GPAW 26.7.0 was used to calculate the band gap and effective hole mass of 8 crystals that contain magnesium with TASK, and the results were entered in the table. Structural relaxation had been carried out earlier with a different method, r2SCAN. The mean atomic mass listed for each crystal followed from its formula and was not computed.

```
crystal        structure  band gap (eV)  mean atomic mass (u)  hole mass (mₑ)
Mg4SeO3            Pm-3m           5.83                  28.0           0.762
Mg4ZnSe2S3          Imm2           4.51                  41.7           0.949
Mg7Zn2CdSe4S6         P1           4.03                  46.1           0.869
Mg2Zn2SeS3          Pmm2           3.97                  44.3           0.832
MgHgO2              R-3m           2.85                  64.2           1.351
Ba3MgO4            Pm-3m           2.78                  62.5           0.934
CaMgSi2P4            I-4           2.19                  30.6           0.574
MgGeO2              R-3m           1.52                  32.2           0.638
```

No crystal in the table exceeded MgHgO2 in effective hole mass, which came to 1.351 mₑ, and none fell below CaMgSi2P4, at 0.574 mₑ. Crystals with a higher mean atomic mass tended to have a larger effective hole mass as well. Compared with Mg4ZnSe2S3, Mg7Zn2CdSe4S6 had a higher mean atomic mass, 46.1 u against 41.7 u, but a smaller effective hole mass, 0.869 mₑ against 0.949 mₑ, contrary to the tendency.